The table below gives bulk modulus and Young's modulus for 8 crystals that contain cadmium, all calculated with MACE-MPA-0 using MACE.

| crystal | bulk modulus (GPa) | Young's modulus (GPa) |
|---|---|---|
| Ti2MnCdO6 (R3) | 164.61 | 151.3 |
| MgAl3GaCdO8 (R3m) | 168.50 | 188.0 |
| MgCd3S4 (P3m1) | 50.94 | 40.0 |
| MnCdTe2 (P-3m1) | 48.24 | 33.2 |
| Zn3CdTe2Se2 (Pm) | 44.75 | 51.0 |
| Cd4SiSnO8 (P2/m) | 139.10 | 122.9 |
| CaCdAsCl (P-6m2) | 43.19 | 35.1 |
| Mg12In2CdAg (I4/mmm) | 38.69 | 42.5 |

- The highest bulk modulus in the table belongs to MgAl3GaCdO8 (168.50 GPa), the lowest to Mg12In2CdAg (38.69 GPa).
- As a rule, the higher the Young's modulus, the higher the bulk modulus, although the trend is not strict.
- One exception is Mg12In2CdAg: its Young's modulus is higher than that of MnCdTe2 (42.5 GPa against 33.2 GPa), yet its bulk modulus is lower (38.69 GPa against 48.24 GPa).
- Averaged over the 3 crystals that contain oxygen, the bulk modulus is 157.40 GPa, against 45.16 GPa for the rest.

Keep in mind that some of these crystals exist only on paper. Whether all of them can be made is not something these calculations show.